## Calculated formation energy and maximum atomic spin moment for crystals that contain aluminium

For this exercise we calculated the formation energy and maximum atomic spin moment of 17 crystals that contain aluminium with PBE+U, using VASP, and collected the results in the table. The mean atomic mass in the table is not a result of the calculations. It follows from the formula alone.

| crystal | structure | formation energy (eV/atom) | max. spin moment of an atom (μB) | mean atomic mass (u) |
|---|---|---|---|---|
| Gd10Al3Ru | P6_3/mmc | -0.23 | 7.1 | 125.32 |
| GdAl9Co2 | P6/mmm | -0.37 | 7.0 | 43.16 |
| Ca3GdAl8 | R3m | -0.37 | 7.0 | 41.11 |
| GdAl3Ni | Pnma | -0.58 | 7.0 | 59.38 |
| Gd3AlO6 | Cmc2_1 | -3.77 | 6.8 | 59.47 |
| Eu3Al4Pt4 | Cmcm | -0.91 | 6.8 | 122.19 |
| Eu6Al22Sn | Fm-3m | -0.16 | 6.8 | 56.00 |
| EuAl4Rh | Pmma | -0.59 | 6.7 | 60.47 |
| EuCrAl3 | P6_3/mmc | -0.06 | 6.7 | 56.98 |
| KMnAlF6 | Imma | -3.43 | 4.7 | 26.11 |
| Mg4AlFeO7 | P6_3/mmc | -2.82 | 4.3 | 22.46 |
| MnAl2BiO6 | R3 | -2.50 | 4.2 | 41.39 |
| Al4FeO7 | Cmcm | -3.08 | 3.8 | 22.98 |
| K2AlCoF7 | Imma | -3.22 | 2.8 | 27.01 |
| VZn3AlO6 | Cm | -2.31 | 1.9 | 33.64 |
| AlNiCuF6 | P321 | -2.69 | 1.8 | 29.25 |
| VAl2O5 | I4_1/amd | -2.93 | 1.0 | 23.11 |

Crystals with a larger maximum atomic spin moment mostly have a higher mean atomic mass as well, although this is a tendency rather than a strict rule. Ca3GdAl8 and EuAl4Rh go against this. The maximum atomic spin moment is larger for Ca3GdAl8 (7.0 μB) than for EuAl4Rh (6.7 μB), whereas the mean atomic mass of Ca3GdAl8, 41.11 u, is lower than that of EuAl4Rh, 60.47 u. One more exception: the maximum atomic spin moment is larger for Mg4AlFeO7 (4.3 μB) than for AlNiCuF6 (1.8 μB), but the mean atomic mass of Mg4AlFeO7, 22.46 u, is lower than the 29.25 u found for AlNiCuF6. No crystal in the table exceeds Gd10Al3Ru in maximum atomic spin moment (7.1 μB), and none falls below VAl2O5 (1.0 μB). If we take only the 5 crystals that contain gadolinium, we find a mean maximum atomic spin moment of 7.0 μB, compared with 4.3 μB for all others. Keep in mind that these calculations say nothing about whether every one of these crystals can actually be made. Some are known only from calculations.